### Manganese-doped crystals: maximum atomic spin moment and density of states near the Fermi level

r2SCAN calculations in the unnamed plane-wave code gave the maximum atomic spin moment and density of states near the Fermi level listed here for 10 manganese-doped crystals. The geometries come from an earlier relaxation with PBEsol.

```
crystal     crystal structure                      defect  max. spin moment of an atom (μB)  DOS within 0.4 eV of the Fermi level (states/eV per atom)
FeNi2                  I4/mmm  Mn-doped, cell of 27 atoms                               3.3                                                        0.7
FeCo3Ni3Ge               P4mm  Mn-doped, cell of 32 atoms                               3.2                                                        0.7
FeNi                   P4/mmm  Mn-doped, cell of 32 atoms                               3.3                                                        0.6
ZrTiCoSi2               I-4m2  Mn-doped, cell of 25 atoms                               4.1                                                        0.6
WMo2                     C2/m  Mn-doped, cell of 36 atoms                               3.1                                                        0.5
CoB                      Pnma  Mn-doped, cell of 32 atoms                               1.7                                                        0.4
Ni4Si3Ge                   Pm  Mn-doped, cell of 32 atoms                               1.4                                                        0.3
CoSbS                  Pmn2_1  Mn-doped, cell of 24 atoms                               2.0                                                        0.2
CrWSi4                   C2/m  Mn-doped, cell of 36 atoms                               1.1                                                        0.1
W3MoSi8                  P2/m  Mn-doped, cell of 24 atoms                               1.3                                                        0.1
```

The maximum atomic spin moment mostly rises with the density of states near the Fermi level: a higher density of states near the Fermi level tends to come with a larger maximum atomic spin moment. The trend fails for Mn-doped FeCo3Ni3Ge against Mn-doped ZrTiCoSi2. With the higher density of states near the Fermi level (0.7 states/eV per atom against 0.6 states/eV per atom), Mn-doped FeCo3Ni3Ge has the smaller maximum atomic spin moment (3.2 μB against 4.1 μB).